Calculated volume per atom and lattice parameter c are given here for 14 crystals of space group P4_2/mnm that contain arsenic. The method is PBE, and the program is VASP. The mean atomic mass is not a calculated result. It follows from the formula.

```
crystal,volume per atom (Å³),mean atomic mass (u),c (Å)
HfFe4As2,13.46,79,3.86
YFe4As2,14.41,66,3.83
TmFe4As2,14.15,77,3.83
HoMn4As2,14.74,76,3.82
LaNi4As2,15.05,75,3.80
PrFe4As2,15.56,73,3.80
YNi4As2,14.14,68,3.78
ErNi4As2,13.98,79,3.77
TmNi4As2,13.93,79,3.77
LuNi4As2,13.83,80,3.77
ScNi4As2,13.46,61,3.76
HfNi4As2,13.30,80,3.75
TaNi4As2,12.94,81,3.72
VNi4As2,12.91,62,3.70
```

Crystals with a larger volume per atom mostly have a larger lattice parameter c as well. The rule has exceptions. The tendency fails for LaNi4As2 and HfFe4As2. The volume per atom is 15.05 Å³ for LaNi4As2 and 13.46 Å³ for HfFe4As2. The lattice parameter c is 3.80 Å for LaNi4As2 and 3.86 Å for HfFe4As2, so that of LaNi4As2 is smaller. Split the table by whether the crystals contain nickel. The 9 that do have a mean volume per atom of 13.73 Å³. The others have a mean of 14.46 Å³. PBE usually gives volumes slightly larger than measured. Densities therefore come out slightly too low.